Density, mean nearest-neighbour distance and net spin moment per atom computed for crystals that contain tantalum

This table lists the density, mean nearest-neighbour distance and net spin moment per atom of 8 crystals that contain tantalum, calculated with PBE in VASP.

```
crystal,density (g/cm³),mean nearest-neighbour distance (Å),net moment per atom (μB)
Ta2NiO6 (P4_2/mnm),8.22,2.00,0.222
HfTi2TaO8 (Pmmm),6.94,2.01,0.051
Ba2TaFeO6 (Fm-3m),7.36,2.20,0.500
TaNbMn2Ru4 (R-3m),11.01,2.68,1.018
HfTiTa2O8 (Cmmm),8.29,2.03,0.117
TaNbCo12Mo2 (P-6m2),10.37,2.49,0.251
TaV2MoSe6 (R3),7.07,2.54,0.314
Ca2TaFeO6 (I4/m),5.66,2.08,0.500
```

A larger mean nearest-neighbour distance goes, for most of the crystals, with a larger net spin moment per atom. The tendency does not hold for TaNbCo12Mo2 and Ca2TaFeO6. Although the mean nearest-neighbour distance of TaNbCo12Mo2 is larger (2.49 Å compared with 2.08 Å), its net spin moment per atom, 0.251 μB, is smaller than that of Ca2TaFeO6, 0.500 μB. TaNbMn2Ru4 shows the largest net spin moment per atom in the set, 1.018 μB, while HfTi2TaO8 shows the smallest, 0.051 μB.